The mean nearest-neighbour distance and surface energy of 9 films that contain lithium were calculated with SevenNet-l3i5 in SevenNet, and the results are collected in the following table.

```
crystal          crystal structure    film  mean nearest-neighbour distance (Å)  surface energy (J/m²)
LiPd2Bi(110)               Heusler   9.1 Å                               2.6905                    0.3
NaLiGa2Te4(100)                I-4  10.1 Å                               2.6737                    0.3
LiGaTe2(11-20)                 R3m  15.4 Å                               2.6081                    0.1
LiCl(110)                rock salt  16.1 Å                               2.4849                    0.3
Li2Ga2Se3S(010)                 Cm   3.9 Å                               2.3358                    0.1
LiNbO2(11-20)             P6_3/mmc   4.3 Å                               2.0165                    1.6
Li2CuO2(010)                  Immm   5.6 Å                               1.9271                    0.6
LiCoO2(11-20)                 R-3m   7.0 Å                               1.9076                    1.3
LiAlO2(11-20)                 R-3m   8.5 Å                               1.8917                    1.9
```

If we order the crystals by surface energy, the mean nearest-neighbour distance mostly decreases along the list, so a higher surface energy tends to come with a smaller mean nearest-neighbour distance. A case that runs against it is LiPd2Bi(110), whose surface energy of 0.3 J/m² exceeds the 0.1 J/m² of Li2Ga2Se3S(010), while its mean nearest-neighbour distance of 2.6905 Å is larger than the value for Li2Ga2Se3S(010), 2.3358 Å. The 4 crystals that contain oxygen have a mean surface energy of 1.4 J/m², while the others average 0.2 J/m².